Calculated net spin moment per atom, density of states near the Fermi level and mean nearest-neighbour distance of crystals of two elements

For 9 crystals of two elements we collect here the net spin moment per atom, density of states near the Fermi level and mean nearest-neighbour distance, obtained from calculations with RPBE in VASP 6.6.1. The mean atomic mass is included for reference. It comes from the formula, not from the calculations.

| crystal | net moment per atom (μB) | DOS within 0.2 eV of the Fermi level (states/eV per atom) | mean nearest-neighbour distance (Å) | mean atomic mass (u) |
|---|---|---|---|---|
| CoSi (Pnma) | 0.13 | 0.48 | 2.2953 | 43.5 |
| VO2 (P4_2/mnm) | 0.33 | 0.53 | 1.9370 | 27.6 |
| VO2 (rutile) | 0.33 | 0.54 | 1.9396 | 27.6 |
| MnZn (CsCl type) | 1.55 | 0.68 | 2.6394 | 60.2 |
| CoSi (CsCl type) | 0.33 | 0.79 | 2.4267 | 43.5 |
| AlCo (R-3m) | 0.38 | 0.89 | 2.5149 | 43.0 |
| CrN (rock salt) | 1.33 | 0.96 | 2.0989 | 33.0 |
| MnFe3 (P4/mmm) | 1.93 | 1.10 | 2.4647 | 55.6 |
| CoRh (P4/mmm) | 0.94 | 1.29 | 2.5667 | 80.9 |

The net spin moment per atom is largest for MnFe3 (1.93 μB) and smallest for CoSi (Pnma) (0.13 μB). Crystals with a larger net spin moment per atom mostly show a higher density of states near the Fermi level too, even if a few do not follow this pattern. Compare MnZn with AlCo. Although MnZn has the larger net spin moment per atom (1.55 μB versus 0.38 μB), its density of states near the Fermi level of 0.68 states/eV per atom is lower than that of AlCo, which is 0.89 states/eV per atom. A useful split is between the 4 crystals that contain cobalt and the others. The mean net spin moment per atom is 0.45 μB for the former and 1.09 μB for the latter.